Using the unnamed code at the r2SCAN+SOC level, I obtained the work function and mean nearest-neighbour distance for 18 films with (001) faces, as tabulated below.

```json
[
  {"crystal": "Pt(001)", "crystal structure": "fcc", "film": "7.9 Å", "work function (eV)": 5.642, "mean nearest-neighbour distance (Å)": 2.7433},
  {"crystal": "Pd(001)", "crystal structure": "fcc", "film": "17.6 Å", "work function (eV)": 5.081, "mean nearest-neighbour distance (Å)": 2.7549},
  {"crystal": "ThB12(001)", "crystal structure": "Fm-3m", "film": "3.8 Å", "work function (eV)": 4.978, "mean nearest-neighbour distance (Å)": 1.7246},
  {"crystal": "AlAuHg(001)", "crystal structure": "–", "film": "9 Å, Hg at the surface", "work function (eV)": 4.675, "mean nearest-neighbour distance (Å)": 2.8063},
  {"crystal": "Cu3Sn(001)", "crystal structure": "Pmmn", "film": "14.3 Å", "work function (eV)": 4.568, "mean nearest-neighbour distance (Å)": 2.5919},
  {"crystal": "CaRu4Sn6(001)", "crystal structure": "I-42m", "film": "4.9 Å", "work function (eV)": 4.540, "mean nearest-neighbour distance (Å)": 2.7737},
  {"crystal": "InTe(001)", "crystal structure": "rock salt", "film": "9.4 Å", "work function (eV)": 4.441, "mean nearest-neighbour distance (Å)": 3.0913},
  {"crystal": "YTa(001)", "crystal structure": "–", "film": "10 Å, Ta at the surface", "work function (eV)": 4.111, "mean nearest-neighbour distance (Å)": 3.1266},
  {"crystal": "HfC(001)", "crystal structure": "rock salt", "film": "13.9 Å", "work function (eV)": 4.083, "mean nearest-neighbour distance (Å)": 2.2728},
  {"crystal": "Ta4NbC4(001)", "crystal structure": "I4/m", "film": "6.7 Å", "work function (eV)": 3.549, "mean nearest-neighbour distance (Å)": 2.1353},
  {"crystal": "Nb(001)", "crystal structure": "bcc", "film": "8.2 Å", "work function (eV)": 3.543, "mean nearest-neighbour distance (Å)": 2.7546},
  {"crystal": "Nb2W(001)", "crystal structure": "I4/mmm", "film": "4.9 Å", "work function (eV)": 3.514, "mean nearest-neighbour distance (Å)": 2.7092},
  {"crystal": "HfTa2C3(001)", "crystal structure": "I4/mmm", "film": "6.7 Å", "work function (eV)": 3.478, "mean nearest-neighbour distance (Å)": 2.1869},
  {"crystal": "Y(001)", "crystal structure": "–", "film": "10 Å, Y at the surface", "work function (eV)": 2.730, "mean nearest-neighbour distance (Å)": 3.4739},
  {"crystal": "YSc(001)", "crystal structure": "–", "film": "10 Å, Sc at the surface", "work function (eV)": 2.716, "mean nearest-neighbour distance (Å)": 3.3012},
  {"crystal": "HfTi4N4(001)", "crystal structure": "I4/m", "film": "4.2 Å", "work function (eV)": 2.673, "mean nearest-neighbour distance (Å)": 2.0793},
  {"crystal": "Hf2TiCN2(001)", "crystal structure": "I4/mmm", "film": "6.9 Å", "work function (eV)": 2.183, "mean nearest-neighbour distance (Å)": 2.1742},
  {"crystal": "ZrN(001)", "crystal structure": "rock salt", "film": "13.7 Å", "work function (eV)": 2.119, "mean nearest-neighbour distance (Å)": 2.2365}
]
```

The mean nearest-neighbour distance ranges from 1.7246 Å for ThB12(001) to 3.4739 Å for Y(001). Sorting the crystals by work function reveals no clear pattern in the mean nearest-neighbour distance. YTa(001) and HfC(001) have nearly the same work function (4.111 eV and 4.083 eV) but clearly different mean nearest-neighbour distances (3.1266 Å and 2.2728 Å).